### Calculated densities of states near the Fermi level of crystals of two elements

Calculations with LDA in VASP 6.6.1 provided the densities of states near the Fermi level of 17 crystals of two elements, which are presented in the following table. The crystal structures used in these calculations had previously been relaxed with PBEsol. Unlike the other columns, the mean atomic mass is not a result of the calculations but is obtained from the formula of each crystal.

```
crystal  structure  DOS within 0.2 eV of the Fermi level (states/eV per atom)  mean atomic mass (u)
TaW7          P2/m                                                       0.42                   183
TaW6          C2/m                                                       0.40                   183
Hf3Ge2      P4/mbm                                                       0.70                   136
Ta2N         P-31m                                                       0.35                   125
TiW         P2_1/m                                                       1.21                   116
PdSe     NiAs type                                                       0.47                    93
GaRu2     P6_3/mmc                                                       1.36                    91
Ge3Sn          R3m                                                       0.07                    84
Co2Pd       I4/mcm                                                       1.31                    75
TiGa3       I4/mmm                                                       0.37                    64
Si2Sn        P-3m1                                                       0.31                    58
FeCo          Cmmm                                                       1.11                    57
Al2Cu3        C2/m                                                       0.20                    49
AlGa          C2/m                                                       0.39                    48
PdF2      P4_2/mnm                                                       0.77                    48
NbO2        rutile                                                       0.50                    42
Al2Co    CdI2 type                                                       0.68                    38
```

The highest density of states near the Fermi level in the table belongs to GaRu2, with 1.36 states/eV per atom. At the other end of the range lies Ge3Sn, with 0.07 states/eV per atom. The data do not indicate a systematic dependence of the density of states near the Fermi level on the mean atomic mass.

Although Si2Sn and FeCo are close in mean atomic mass, at 58 u and 57 u, their density of states near the Fermi level differs markedly, being 0.31 states/eV per atom and 1.11 states/eV per atom respectively. The 3 crystals that contain cobalt have a mean density of states near the Fermi level of 1.03 states/eV per atom, compared with 0.54 states/eV per atom for the remaining ones.